## Calculated work function and mean nearest-neighbour distance of films with (101) faces

This table gives calculated work function and mean nearest-neighbour distance for 9 films with (101) faces. The method is LDA, and the program is SIESTA 5.4.2.

```
crystal        crystal structure                    film  work function (eV)  mean nearest-neighbour distance (Å)
PdPb2(101)                I4/mcm                   6.7 Å                4.08                                2.781
BaRh2As2(101)             I4/mmm                  11.5 Å                4.07                                2.569
ZnHgPd2(101)                   –  9 Å, Hg at the surface                4.61                                2.562
MgZnPd2(101)                   –  9 Å, Mg at the surface                4.00                                2.558
ZnAuPd2(101)                   –  9 Å, Au at the surface                5.56                                2.541
ZnPd(101)                      –  9 Å, Zn at the surface                4.76                                2.534
PdSi(101)                 P4/nmm                  11.3 Å                4.83                                2.423
AlNi(101)              CsCl type                  12.2 Å                4.80                                2.420
CuO(101)                P4_2/mmc                   7.6 Å                5.71                                1.842
```

The mean nearest-neighbour distance and the work function tend to move in opposite directions: a larger mean nearest-neighbour distance usually comes with a smaller work function. Compare PdPb2(101) with MgZnPd2(101): a larger mean nearest-neighbour distance for PdPb2(101) (2.781 Å against 2.558 Å) comes with a larger work function (4.08 eV against 4.00 eV).